# Comparing substitution energy and maximum gap near the Fermi level across point defects in crystals that contain tin

Here, 9 point defects in crystals that contain tin are listed with their substitution energy and maximum gap near the Fermi level. Each value was computed with PBEsol in GPAW.

| crystal | crystal structure | defect | substitution energy (eV) | max. gap near the Fermi level (eV) |
|---|---|---|---|---|
| SnSiO4 | Cmmm | Al-doped, cell of 24 atoms | 0.721 | 2.3 |
| BaSnO3 | cubic perovskite | Sr-doped, cell of 35 atoms | 0.075 | 0.9 |
| TiNiSn | half-Heusler | Nb-doped, cell of 24 atoms | 0.906 | 0.5 |
| Nb4Co4Sn3Pb | P-43m | As-doped, cell of 24 atoms | 0.050 | 0.9 |
| ZnSnO3 | R-3 | Ge-doped, cell of 40 atoms | -0.122 | 1.5 |
| Cs2SnI6 | Fm-3m | In-doped, cell of 36 atoms | 0.274 | 0.7 |
| SnS2 | I4_1/amd | Rh-doped, cell of 24 atoms | 0.227 | 1.0 |
| Si5Ge2SnC4 | R3 | Sb-doped, cell of 24 atoms | 1.495 | 0.2 |
| HfSnS4 | Imma | In-doped, cell of 24 atoms | 3.991 | 0.4 |

Crystals with a higher substitution energy tend to have a smaller maximum gap near the Fermi level. This is a general trend and not a strict rule. Comparing Al-doped SnSiO4 and As-doped Nb4Co4Sn3Pb shows an exception. The substitution energy is higher for Al-doped SnSiO4 (0.721 eV) than for As-doped Nb4Co4Sn3Pb (0.050 eV). The maximum gap near the Fermi level, however, is larger for Al-doped SnSiO4 (2.3 eV) than for As-doped Nb4Co4Sn3Pb (0.9 eV). In-doped HfSnS4 has a substitution energy of 3.991 eV. This is the highest substitution energy in the table. Ge-doped ZnSnO3 has the lowest substitution energy, at -0.122 eV.

Every defect in this list is neutral. Atoms are exchanged with the pure elements to form it, and the energies are given on that basis.